**Density, effective electron mass and effective hole mass for crystals that contain phosphorus**

The calculations covered 9 crystals that contain phosphorus. They were done in VASP with revTPSS. The table records the density, effective electron mass and effective hole mass for each.

```
crystal,structure,density (g/cm³),electron mass (mₑ),hole mass (mₑ)
Na3P,ReO3 type,1.0,0.2,1.47
AlInP2,P-4m2,3.7,0.3,0.26
AlGaInP3,P3m1,3.8,0.1,0.25
AlGaIn2P4,I-4,4.1,0.1,0.23
CaZn2P2,P-3m1,4.1,0.3,0.23
Cu3P,ReO3 type,4.5,0.3,0.70
Ga3InAsP3,Cm,4.6,0.1,0.17
Ga6In2SbAsP6,P1,4.7,0.1,0.15
Ga3InSbP3,Cm,4.7,0.1,0.14
```

- The mean density was 4.3 g/cm³ for the 6 crystals that contain indium. It was 3.2 g/cm³ for all other crystals.
- We saw a tendency in the table. Where the density was higher, the effective hole mass was mostly smaller.
- Compare Cu3P with AlGaInP3. The density of Cu3P was 4.5 g/cm³, that of AlGaInP3 was 3.8 g/cm³. The effective hole mass came to 0.70 mₑ and 0.25 mₑ. So the effective hole mass of Cu3P was larger, against the tendency.

These calculations did not show whether every crystal here can be made. Some exist only on paper.